### The band gaps of crystals that contain gallium from calculation

I ran revPBE calculations in FLEUR for 16 crystals that contain gallium, and the table gives their band gaps. The crystal structures used here had been relaxed beforehand with PBEsol. Unlike the other columns, the mean atomic mass follows from the formula alone and needs no calculation.

| crystal | structure | band gap (eV) | mean atomic mass (u) |
|---|---|---|---|
| GaPt9Sn2 | P-3m1 | 0.000 | 172 |
| GaAu3 | Cu3Au type | 0.000 | 165 |
| LaGa | Cmcm | 0.000 | 104 |
| MgGaAgPt | F-43m | 0.000 | 99 |
| Al2GaSb3 | P3m1 | 0.601 | 81 |
| NbGa3 | I4/mmm | 0.000 | 76 |
| SrGaSnH | P3m1 | 0.512 | 69 |
| GaIn3P4 | Cmmm | 0.000 | 67 |
| Ga3In3AsP5 | Cm | 0.738 | 65 |
| Mn3Ga | I4/mmm | 0.000 | 59 |
| Al2GaAs3 | P3m1 | 1.213 | 58 |
| SrGaGeH | P3m1 | 0.536 | 58 |
| La2ScGaO6 | Fm-3m | 3.189 | 49 |
| SrGaSiH | P3m1 | 0.422 | 47 |
| GaInO3 | R-3 | 1.850 | 47 |
| NbGaO4 | P-4m2 | 2.385 | 38 |

Where the band gap is larger, the mean atomic mass is mostly lower. Al2GaSb3 does not follow this: its band gap is larger than that of Mn3Ga (0.601 eV against 0.000 eV), yet its mean atomic mass is higher (81 u against 59 u). Along SrGaSiH 0.422 eV, SrGaGeH 0.536 eV, SrGaSnH 0.512 eV, where one element moves down its group, the band gap follows no steady trend.